## Table: ionisation energy, electron affinity and minimum direct gap of films with (001) faces that contain silicon

This table gives calculated values of the ionisation energy, electron affinity and minimum direct gap for 11 films with (001) faces that contain silicon. All calculations were carried out with PBEsol in the unnamed plane-wave code.

```
crystal            crystal structure                     film  ionisation energy (eV)  electron affinity (eV)  minimum direct gap (eV)
Sr3SiO(001)                     Pnma                   10.6 Å                    1.88                     1.7                      0.2
KAgSiO3(001)                    C2/c                   10.0 Å                    3.97                     1.8                      2.3
SiGe(001)                       C2/c          7.2 Å, H-capped                    4.49                     3.6                      1.0
Zr5Si5Se4O16(001)                  –  13 Å, Se at the surface                    4.77                     4.4                      0.8
Si(001)                      diamond          8.2 Å, H-capped                    5.13                     3.8                      1.4
Zr5Si5S4O16(001)                   –   13 Å, S at the surface                    5.96                     4.6                      1.7
TiSiO4(001)                     P2_1                    4.8 Å                    6.28                     5.3                      1.1
SiGeN2O(001)                    P2_1                   19.2 Å                    6.54                     3.7                      3.0
Al2Ga2SiO8(001)                 C2/m                   14.9 Å                    6.61                     4.9                      1.8
ZrSiO4(001)                   I4_1/a                   13.1 Å                    7.45                     3.3                      4.2
SiO2(001)                   P4_12_12                    5.3 Å                    7.69                     4.3                      3.4
```

Of the crystals in the table, ZrSiO4(001) has the largest minimum direct gap (4.2 eV) and Sr3SiO(001) the smallest minimum direct gap (0.2 eV). The ionisation energy and the minimum direct gap broadly move together. A crystal with a higher ionisation energy will usually have a larger minimum direct gap, though not always. The trend does not hold everywhere. Compare TiSiO4(001) and KAgSiO3(001), with an ionisation energy of 6.28 eV and 3.97 eV respectively. Although TiSiO4(001) has the higher ionisation energy, its minimum direct gap of 1.1 eV is smaller than the 2.3 eV found for KAgSiO3(001).